Using CP2K at the optB88-vdW level, we calculated the lattice parameter a, minimum direct gap and density of 8 crystals with the spinel structure. The results are tabulated below.

```
crystal,a (Å),minimum direct gap (eV),density (g/cm³)
Sc2CdS4,10.81,0.966,3.5
Al2CdS4,10.38,2.457,3.5
Y2CdS4,11.27,1.111,3.9
La2CdS4,11.80,0.962,4.2
Mg2GeO4,8.36,3.086,4.2
Ga2CdS4,10.55,1.178,4.3
In2CdS4,11.05,0.947,4.6
Lu2CdS4,11.12,1.105,5.7
```

As a rule, though not in every case, the lattice parameter a is smaller where the minimum direct gap is larger. Y2CdS4 and Sc2CdS4 go against this tendency. Y2CdS4 has the larger minimum direct gap (1.111 eV against 0.966 eV), yet its lattice parameter a is larger (11.27 Å against 10.81 Å). At 11.80 Å, the lattice parameter a of La2CdS4 is the largest in the set. At the other end, Mg2GeO4 has a lattice parameter a of 8.36 Å.